For 12 films with (110) faces that contain ruthenium, we compute the surface energy and mean nearest-neighbour distance with PBEsol, using GPAW, and collect the results in the table below.

<table>
<tr><th>crystal</th><th>crystal structure</th><th>film</th><th>surface energy (J/m²)</th><th>mean nearest-neighbour distance (Å)</th></tr>
<tr><td>TiRuO4(110)</td><td>I4_1md</td><td>6.9 Å</td><td>1.39</td><td>1.86</td></tr>
<tr><td>NiRu2Si2Ge(110)</td><td>P4/mmm</td><td>4.2 Å</td><td>1.46</td><td>2.44</td></tr>
<tr><td>Al4Co3Ru(110)</td><td>P4/mmm</td><td>10.1 Å</td><td>2.44</td><td>2.44</td></tr>
<tr><td>AlRu2Mo(110)</td><td>Heusler</td><td>4.3 Å</td><td>2.37</td><td>2.47</td></tr>
<tr><td>Al2CoRu(110)</td><td>P4/mmm</td><td>10.3 Å</td><td>2.47</td><td>2.47</td></tr>
<tr><td>TiCuRu2(110)</td><td>P4/mmm</td><td>4.3 Å</td><td>2.05</td><td>2.52</td></tr>
<tr><td>Al3Ru2(110)</td><td>I4/mmm</td><td>8.7 Å</td><td>2.23</td><td>2.52</td></tr>
<tr><td>TiNbRu2(110)</td><td>Heusler</td><td>4.4 Å</td><td>2.34</td><td>2.53</td></tr>
<tr><td>NiRu3(110)</td><td>Pmmm</td><td>6.5 Å</td><td>2.49</td><td>2.54</td></tr>
<tr><td>TiRu(110)</td><td>CsCl type</td><td>8.6 Å</td><td>2.82</td><td>2.58</td></tr>
<tr><td>NbAlRu2(110)</td><td>Heusler</td><td>6.5 Å</td><td>2.79</td><td>2.59</td></tr>
<tr><td>TiTaRu2(110)</td><td>P4/mmm</td><td>6.5 Å</td><td>2.60</td><td>2.63</td></tr>
</table>

As a rule, the table shows a larger mean nearest-neighbour distance for crystals whose surface energy is higher. Al4Co3Ru(110) does not follow this trend. Its surface energy is higher than that of TiCuRu2(110) (2.44 J/m² against 2.05 J/m²), but its mean nearest-neighbour distance is smaller (2.44 Å against 2.52 Å).